**A comparison of mean nearest-neighbour distance and basal-plane phonon-limited resistivity at 300 K among crystals of two elements**

Here we give the mean nearest-neighbour distance and basal-plane phonon-limited resistivity at 300 K for 8 crystals of two elements. These are calculated values, obtained with r2SCAN in the unnamed code.

```
crystal  structure  mean nearest-neighbour distance (Å)  basal-plane phonon-limited resistivity at 300 K (μΩ cm)
AuPd3       I4/mmm                                 2.80                                                    10.83
TiGa3       I4/mmm                                 2.66                                                    11.60
AgPd3       I4/mmm                                 2.77                                                    12.23
CuPd3       I4/mmm                                 2.69                                                    12.73
Al5Mo          R32                                 2.71                                                    19.84
Zr2C          R-3m                                 2.30                                                    21.05
CoTe2    CdI2 type                                 2.54                                                    21.26
Zr2S      P6_3/mmc                                 2.65                                                    59.20
```

- Of all the crystals in the table, Zr2S has the highest basal-plane phonon-limited resistivity at 300 K (59.20 μΩ cm) and AuPd3 has the lowest basal-plane phonon-limited resistivity at 300 K (10.83 μΩ cm).
- Crystals with a larger mean nearest-neighbour distance tend to have a lower basal-plane phonon-limited resistivity at 300 K, though not without exceptions.
- Compare Al5Mo and TiGa3. The mean nearest-neighbour distance of Al5Mo (2.71 Å) is larger than that of TiGa3 (2.66 Å), but the basal-plane phonon-limited resistivity at 300 K of Al5Mo (19.84 μΩ cm) is higher than that of TiGa3 (11.60 μΩ cm).